The table below lists the band gap and ionisation energy of 15 films that contain bromine, as calculated with r2SCAN in VASP.

```
crystal,crystal structure,film,band gap (eV),ionisation energy (eV)
Na3BrCl2(110),I4/mmm,8.6 Å,5.6,6.844
CaBr2(001),rutile,4.4 Å,5.5,7.713
BaBr2(001),Pnma,9.9 Å,5.3,6.871
RbKIBr(110),P4/mmm,6.9 Å,4.8,6.038
KBrO3(11-20),R3m,11.8 Å,4.6,6.764
RbBr(110),CsCl type,17.3 Å,4.5,5.508
K5Br2Cl3(100),C2/m,13.3 Å,4.5,6.577
K2HBrO(100),P2_1/m,19.0 Å,4.0,4.680
MgInBr3(001),Pnma,7.6 Å,3.5,6.350
K2PtBr6(111),Fm-3m,5.8 Å,1.8,6.572
RbPb2AsBr2(11-20),P-6m2,4.3 Å,1.6,4.461
Si3Br(111),–,"9 Å, H-capped, Br at the surface",1.1,5.519
Rb2SiI5Br(100),I4mm,15.8 Å,0.7,5.948
Si2Ge2Br(0001),–,"13 Å, H-capped, Br at the surface",0.7,5.624
Sn2SbBr(11-20),P-6m2,4.3 Å,0.6,4.722
```

As a rule, the crystals with the higher ionisation energy are also those with the larger band gap. An exception is found in Rb2SiI5Br(100) and K2HBrO(100): Rb2SiI5Br(100) has the higher ionisation energy of the two (5.948 eV against 4.680 eV), yet its band gap is smaller than that of K2HBrO(100) (0.7 eV against 4.0 eV). In this set, the band gap is largest for Na3BrCl2(110) and smallest for Sn2SbBr(11-20), with values of 5.6 eV and 0.6 eV.